Calculations with SevenNet-0 in SevenNet 0.13.0 gave change in volume per atom and distance to the site's neighbours for 6 point defects in crystals that contain tellurium. The table collects the results.

```
crystal   crystal structure                      defect  change in volume (%)  mean distance to neighbours (Å)
Zn2TeSe               P-4m2   P-doped, cell of 32 atoms                −2.328                             2.34
TlMo3Te3             P6_3/m                    8.33% Se                −0.759                             2.67
Li2GaPTe             P4/mmm                      25% Si                −0.751                             2.37
Mn3NiTe4               P2/m                    6.25% Sb                −0.110                             2.75
ZnHgTeSe               Pmm2  Br-doped, cell of 32 atoms                 0.208                             2.96
HgTe            zinc blende  Ca-doped, cell of 32 atoms                 1.188                             3.06
```

The table shows a tendency. As the change in volume per atom grows, the distance to the site's neighbours mostly grows as well. The tendency fails for Li2GaPTe with 25% Si and TlMo3Te3 with 8.33% Se. The change in volume per atom is −0.751 % for Li2GaPTe with 25% Si and −0.759 % for TlMo3Te3 with 8.33% Se. The distance to the site's neighbours is 2.37 Å for Li2GaPTe with 25% Si and 2.67 Å for TlMo3Te3 with 8.33% Se, so that of Li2GaPTe with 25% Si is smaller. Of the crystals in the table, Ca-doped HgTe has the largest distance to the site's neighbours, at 3.06 Å. The smallest distance to the site's neighbours belongs to P-doped Zn2TeSe, at 2.34 Å.